## Density and volume per atom of crystals of space group P6_3/mmc

The table below lists the density and volume per atom of 14 crystals of space group P6_3/mmc, all calculated with PET-OMAD-S in UPET 0.3.1.

```
crystal  density (g/cm³)  volume per atom (Å³)
GaCN2               4.19                10.866
InCN2               4.51                14.263
AlCN2               3.14                 8.869
ScSn3               7.00                23.774
Ti2GaC              5.52                13.341
PtB                15.62                10.941
Ti4AlC3             4.47                11.809
Zr2SnC              7.40                17.570
MgZn                4.27                17.422
TiZn2               6.89                14.349
HfPd3              13.35                15.475
TiMoN2              7.43                 9.604
Mg2CdPt             7.72                19.156
MgS2                2.43                20.164
```

Looking down the density column, the largest value belongs to PtB (15.62 g/cm³) and the smallest to MgS2 (2.43 g/cm³). Sorting by volume per atom leaves the density scattered without a clear pattern. The density of a crystal is its mean atomic mass divided by its volume per atom. With the mass in u and the volume in Å³, multiplying by 1.6605 gives the density in g/cm³. GaCN2 and PtB have nearly the same volume per atom (10.866 Å³ and 10.941 Å³), but their density differs clearly (4.19 g/cm³ against 15.62 g/cm³). The series AlCN2 3.14 g/cm³, GaCN2 4.19 g/cm³, InCN2 4.51 g/cm³ changes only one element, each time to the next one down the group, and the density goes up every time.